Calculations with CHGNet 0.3.0 in the chgnet package yielded the distance to the site's neighbours and change in volume per atom of 13 point defects in crystals that contain indium, which are listed below.

```
crystal      crystal structure                                         defect  mean distance to neighbours (Å)  change in volume (%)
TaInO4                    P2/c                                        12.5% P                            2.433                 14.60
Ga3InN4                   P3m1                                       16.7% Ge                            1.965                  1.74
Al3Ga2InSb6               P3m1                     Hg-doped, cell of 36 atoms                            2.828                  0.52
In2O3                     R-3c                                         25% Au                            2.272                  0.46
GaIn3P4                  P-43m                     Si-doped, cell of 32 atoms                            2.505                  0.46
InPd                    P4/mmm  25% Hg, +1% biaxial strain in the (001) plane                            2.867                  0.13
LuInPd                   P-62m                                       16.7% Sn                            2.784                 −0.20
AlIn3As4                 P-43m                     Ge-doped, cell of 32 atoms                            2.594                 −0.24
InSb               zinc blende                     As-doped, cell of 32 atoms                            2.696                 −1.41
NbInO4                    P2/c                     Zn-doped, cell of 24 atoms                            2.178                 −1.60
CuInS2                   I-42d                     Ir-doped, cell of 40 atoms                            2.292                 −1.90
Li3In                    Fm-3m                     Mn-doped, cell of 32 atoms                            2.888                 −2.20
GaIn3As4                   R3m                                       16.7% Zn                            2.496                 −3.19
```

The distance to the site's neighbours ranges from 1.965 Å for Ga3InN4 with 16.7% Ge to 2.888 Å for Mn-doped Li3In. We find no systematic dependence of the change in volume per atom on the distance to the site's neighbours among these crystals. The 3 crystals that contain oxygen have a mean distance to the site's neighbours of 2.294 Å, compared with 2.591 Å for the remainder.